The table below lists the lattice parameter a, band gap and lattice parameter b of 10 crystals of space group Pc that contain oxygen, as calculated with PBEsol in GPAW. As a rule, the band gaps obtained with PBEsol are smaller than measured band gaps.

| crystal | a (Å) | band gap (eV) | b (Å) |
|---|---|---|---|
| ZrTiO4 | 4.9463 | 2.9 | 4.9472 |
| ScTaO4 | 5.0064 | 2.9 | 5.0724 |
| HfWO4 | 5.0134 | 0.0 | 5.0144 |
| ZnCdSiGeO6 | 5.0342 | 2.1 | 5.1230 |
| TaAsO4 | 5.0640 | 2.6 | 5.4969 |
| ZrSnO4 | 5.1369 | 3.1 | 5.0271 |
| LuTaO4 | 5.1609 | 3.5 | 5.0803 |
| TaSbO4 | 5.2442 | 2.1 | 5.5666 |
| Pt2GeCO2 | 5.2712 | 0.6 | 5.4096 |
| MgZnO2 | 6.0774 | 1.9 | 5.6539 |

With 6.0774 Å, MgZnO2 shows the largest lattice parameter a of the set, while ZrTiO4, with 4.9463 Å, shows the smallest. In general, a larger lattice parameter a goes together with a larger lattice parameter b in this set, although the relation is not strict. ZrSnO4 and ZnCdSiGeO6 illustrate that the relation is not strict: ZrSnO4 has the larger lattice parameter a of the two (5.1369 Å against 5.0342 Å), yet the smaller lattice parameter b (5.0271 Å against 5.1230 Å). A further exception is LuTaO4, whose lattice parameter a is larger than that of TaAsO4 (5.1609 Å against 5.0640 Å), yet whose lattice parameter b, at 5.0803 Å, is smaller than the 5.4969 Å found for TaAsO4.